For 10 crystals that contain zinc, the table gives the densities of states near the Fermi level that optB86b-vdW calculations in VASP 6.6.1 yield. We use crystal structures that PBE relaxed beforehand. The calculations do not produce the mean atomic mass. It follows from the formula.

| crystal | structure | mean atomic mass (u) | DOS within 0.2 eV of the Fermi level (states/eV per atom) |
|---|---|---|---|
| ZnPb | R-3m | 136.29 | 0.4 |
| Sr2ZnBi2 | Ibam | 131.72 | 0.1 |
| Ca2ZnBi2 | Ibam | 112.70 | 0.1 |
| CaZn2Sb2 | P-3m1 | 82.87 | 0.0 |
| TiZn2Ni2Au | P4mm | 82.16 | 0.8 |
| MnZn3 | Cu3Au type | 62.77 | 0.6 |
| ZnGeSeS | Pmm2 | 62.26 | 0.1 |
| ZnGeAsP | R3m | 60.98 | 0.2 |
| ZnRuB4 | Pmm2 | 34.95 | 0.4 |
| Li2ZnSi3 | P3m1 | 27.25 | 0.2 |

Across the table, the mean atomic mass and the density of states near the Fermi level vary without any evident connection. With 82.87 u and 82.16 u, CaZn2Sb2 and TiZn2Ni2Au almost match in mean atomic mass, yet they reach a density of states near the Fermi level of 0.0 states/eV per atom and 0.8 states/eV per atom. The lowest density of states near the Fermi level belongs to CaZn2Sb2 (0.0 states/eV per atom), the highest density of states near the Fermi level to TiZn2Ni2Au (0.8 states/eV per atom).